# Calculated volume per atom, density and formation energy of crystals of space group Pm

Calculations with PBEsol in VASP supplied the volume per atom, density and formation energy shown below for 14 crystals of space group Pm. The mean atomic mass requires no calculation beyond the formula itself.

```
crystal	volume per atom (Å³)	density (g/cm³)	mean atomic mass (u)	formation energy (eV/atom)
GeSn2Pb	33.30	6.45	129.3	0.16
Si6GeSn	21.93	3.41	45.0	0.08
CuAg5Ge2	16.08	9.65	93.5	0.07
Al2Ga2In2Sb5As	29.70	5.16	92.2	-0.11
Ge5SnN8	12.99	5.42	42.4	-0.11
Hg3Pt3Sn2	19.98	14.80	178.1	-0.18
AlGa2BAs2N2	14.58	5.05	44.4	-0.23
GeSnPb2Se2S2	25.56	6.72	103.5	-0.44
ZrNi2IrSi4	13.94	7.64	64.1	-0.61
Hf3IrSi4	15.85	11.00	105.0	-0.69
Na3LiScNbN4	15.36	2.92	27.0	-0.73
ZnHgSe2O8	13.07	5.84	46.0	-0.75
Zr2Hf2Nb2C3N3	11.57	9.60	66.9	-1.38
MgGeO2	13.89	3.85	32.2	-1.80
```

Of the crystals listed, GeSn2Pb has the largest volume per atom, at 33.30 Å³, and Zr2Hf2Nb2C3N3 the smallest, at 11.57 Å³. On the whole, the formation energy is higher where the volume per atom is larger. Compared with Ge5SnN8, Hf3IrSi4 has the larger volume per atom (15.85 Å³ against 12.99 Å³) and yet the lower formation energy (-0.69 eV/atom against -0.11 eV/atom).

Calculations of this kind do not show whether all of these crystals can be made, and some exist only on paper.